We calculated change in volume per atom and maximum atomic spin moment for 6 point defects in crystals that contain molybdenum with PBE+D3(BJ). GPAW was used for all runs. The results are listed below.

```
crystal     crystal structure                                                                defect  change in volume (%)  max. spin moment of an atom (μB)
WMoSe4                  P-6m2  Fe-doped, −1.6% biaxial strain in the (0001) plane, cell of 24 atoms                  −0.3                             1.877
MoSe2                P6_3/mmc    Fe-doped, −3% biaxial strain in the (0001) plane, cell of 24 atoms                  −0.3                             1.776
W2Mo2Se5S3               P3m1                                            Fe-doped, cell of 36 atoms                  −0.5                             1.349
VMoS4                   P-6m2                                                                25% As                   1.2                             0.418
MoS2                 P6_3/mmc                                            Bi-doped, cell of 24 atoms                   3.6                             0.107
VMoSe2S2                P-6m2                                             I-doped, cell of 24 atoms                   4.4                             0.000
```

The change in volume per atom and the maximum atomic spin moment tend to move in opposite directions in this table. An exception: Fe-doped WMoSe4 has a larger change in volume per atom than Fe-doped W2Mo2Se5S3 (−0.3 % against −0.5 %), yet its maximum atomic spin moment of 1.877 μB is larger than the 1.349 μB of Fe-doped W2Mo2Se5S3.